**Formation energy, volume per atom and density for a set of crystals that contain indium**

The table below gives formation energy, volume per atom and density for 10 crystals that contain indium, calculated with PBE+D4 using CP2K 2026.2.

```
crystal        structure  formation energy (eV/atom)  volume per atom (Å³)  density (g/cm³)
GaInSbN               Pm                        0.07                  21.8             6.10
InSbSe3              R3m                       -0.39                  25.9             6.08
In3Cu5O4            C2/m                       -0.38                  16.8             5.99
In2SbAs             P3m1                       -0.09                  32.0             5.53
GaInSbAs            Pmm2                       -0.12                  28.9             5.48
GaIn2As3            P3m1                       -0.18                  26.8             5.42
Al2In2BiSbAs2       Pmm2                       -0.10                  29.4             5.39
AlGa3In2Sb6         P31m                       -0.07                  31.1             5.33
GaInSbP               Pm                       -0.14                  27.2             5.15
In2SiO5             Pnma                       -1.99                  13.7             5.11
```

In this table the formation energy and the density show no clear relation.